The values in the table are computed ones: the formation energy, mean nearest-neighbour distance and basal-plane lattice thermal conductivity at 300 K of 10 crystals of space group P3m1, from PET-MAD-S 1.6+D3(BJ) runs in UPET. The mean atomic mass in the table is not a result of the calculations but follows directly from the formula.

```
crystal  formation energy (eV/atom)  mean nearest-neighbour distance (Å)  mean atomic mass (u)  basal-plane lattice thermal conductivity at 300 K (W/(m K))
BiTeI                        -0.553                                3.116                 154.5                                                         3.01
SbTeI                        -0.404                                3.052                 125.4                                                         2.88
AsTeI                        -0.257                                2.877                 109.8                                                         5.72
In6As5P                      -0.357                                2.607                  91.2                                                        21.32
MgCdSe2                      -1.104                                2.583                  73.7                                                         8.20
Ga6As5P                      -0.437                                2.417                  68.7                                                        33.49
MgZnSe2                      -1.141                                2.474                  61.9                                                        16.34
MgZnSeS                      -1.250                                2.419                  50.2                                                        13.99
Al6As5P                      -0.605                                2.425                  47.3                                                        71.09
Al2GaP3                      -0.652                                2.354                  36.1                                                        60.47
```

The highest basal-plane lattice thermal conductivity at 300 K belongs to Al6As5P (71.09 W/(m K)), the lowest basal-plane lattice thermal conductivity at 300 K to SbTeI (2.88 W/(m K)). The mean atomic mass and the basal-plane lattice thermal conductivity at 300 K broadly run against each other here. Where the mean atomic mass is higher, the basal-plane lattice thermal conductivity at 300 K is mostly lower. Compare In6As5P with MgZnSeS. Although In6As5P has a higher mean atomic mass (91.2 u versus 50.2 u), its basal-plane lattice thermal conductivity at 300 K is higher (21.32 W/(m K) versus 13.99 W/(m K)). Of the crystals in the table, 4 contain phosphorus. Their mean basal-plane lattice thermal conductivity at 300 K is 46.59 W/(m K), while the others have a mean of 8.36 W/(m K).